### Table of density and volume per atom for crystals of three elements

This table covers 8 crystals of three elements. Its columns give the density and volume per atom. The numbers come from SevenNet-0 calculations run in SevenNet. The average atomic mass is given for reference. It follows from the formula of each crystal.

| crystal | structure | density (g/cm³) | mean atomic mass (u) | volume per atom (Å³) |
|---|---|---|---|---|
| HfTiCu3 | P4mm | 9.29 | 83.40 | 14.9 |
| LaCuTe2 | R-3m | 6.66 | 114.41 | 28.5 |
| TiIrO4 | Cmmm | 7.68 | 50.68 | 11.0 |
| Hf2Ti3N5 | C2/m | 8.99 | 57.06 | 10.5 |
| Al3FeCo4 | P4/mmm | 6.59 | 46.57 | 11.7 |
| ScCuSe2 | R-3m | 4.31 | 66.61 | 25.6 |
| Cd2TeSe | Pmn2_1 | 5.42 | 107.85 | 33.0 |
| Lu2Hf2O7 | Fd-3m | 9.70 | 74.45 | 12.7 |

There is a tendency in the table. Crystals with a higher mean atomic mass generally show a larger volume per atom. It holds for most crystals, but not necessarily for all. Be careful with this trend. For Hf2Ti3N5, the mean atomic mass is 57.06 u and the volume per atom is 10.5 Å³. For Al3FeCo4, the mean atomic mass is 46.57 u and the volume per atom is 11.7 Å³. Here the higher mean atomic mass comes with a volume per atom that is smaller. Some crystals contain titanium. There are 3 of them. On average, their volume per atom is 12.1 Å³. For the others, the average is 22.3 Å³. Let us start with the volume per atom. Cd2TeSe has the largest volume per atom in the table, at 33.0 Å³. Hf2Ti3N5 has the smallest, at 10.5 Å³.